# Substitution energy and distance to the site's neighbours for point defects in crystals that contain oxygen

This table collects calculated substitution energy and distance to the site's neighbours for 14 point defects in crystals that contain oxygen, obtained with PBEsol as implemented in VASP 6.6.1.

```
crystal,crystal structure,defect,substitution energy (eV),mean distance to neighbours (Å)
SiO2,P6_322,"Fe-doped, cell of 36 atoms",6.89,1.7743
TiSiO4,F-43m,"Sb-doped, cell of 24 atoms",6.18,1.9742
Mg2TiO4,Imma,"N-doped, cell of 28 atoms",5.75,2.0737
ZrHfO4,Pc,"N-doped, cell of 24 atoms",5.50,2.1248
LiTaO3,Cmcm,"N-doped, cell of 30 atoms",5.33,1.9672
Ni2SiO4,spinel,"Ge-doped, cell of 28 atoms",2.97,1.7903
LiInO2,I4_1/amd,"Zn-doped, cell of 32 atoms",2.47,2.1334
WMoO6,P4cc,"V-doped, cell of 32 atoms",1.91,1.8302
MgZnO2,Pmn2_1,"Fe-doped, +1% biaxial strain in the (001) plane, cell of 32 atoms",1.49,1.9906
AlCuO2,P6_3/mmc,"Cd-doped, cell of 32 atoms",1.32,2.1120
IrO2,P4_2/mnm,"F-doped, cell of 24 atoms",0.57,2.0754
Cr2CdO4,spinel,"In-doped, cell of 28 atoms",0.46,2.1224
BaTiO3,R3m,"Zr-doped, +1% biaxial strain in the (0001) plane, cell of 35 atoms",-0.85,2.0537
Li4GeO4,Cmcm,"V-doped, cell of 36 atoms",-1.20,1.7958
```

Of all entries, Zn-doped LiInO2 has the largest distance to the site's neighbours (2.1334 Å) and Fe-doped SiO2 the smallest (1.7743 Å). No clear connection between distance to the site's neighbours and substitution energy appears in these data. The 3 crystals that contain silicon have a mean distance to the site's neighbours of 1.8463 Å, while the others average 2.0254 Å. The defects are neutral, and their energies are for atoms exchanged with the pure elements.